Table of effective electron mass and band gap for crystals that contain magnesium

For 6 crystals that contain magnesium, the effective electron mass and band gap below were calculated with PBEsol+D3(BJ) in Quantum ESPRESSO 7.5. Crystal structures come from a prior relaxation with PBE. Unlike the other columns, the mean atomic mass follows directly from the formula. With PBEsol+D3(BJ), calculated band gaps tend to fall short of measured ones.

| crystal | structure | electron mass (mₑ) | band gap (eV) | mean atomic mass (u) |
|---|---|---|---|---|
| MgO | wurtzite | 0.336 | 3.3 | 20.15 |
| MgAlInO4 | R3m | 0.295 | 2.4 | 32.87 |
| MgZnO2 | P3m1 | 0.241 | 1.6 | 30.42 |
| Mg2ZnCdSe4 | P-42m | 0.129 | 1.4 | 67.79 |
| MgZn2CdSe4 | P-42m | 0.099 | 1.1 | 72.92 |
| MgZn2CdO4 | Amm2 | 0.170 | 0.6 | 41.43 |

The largest effective electron mass belongs to MgO, the smallest to MgZn2CdSe4. Effective electron mass and mean atomic mass mostly move in opposite directions here. MgAlInO4 runs against this: its effective electron mass is larger than that of MgZnO2 (0.295 mₑ against 0.241 mₑ), but its mean atomic mass is higher (32.87 u against 30.42 u). Mean effective electron mass: 0.133 mₑ for the 3 crystals that contain cadmium, 0.291 mₑ for the rest.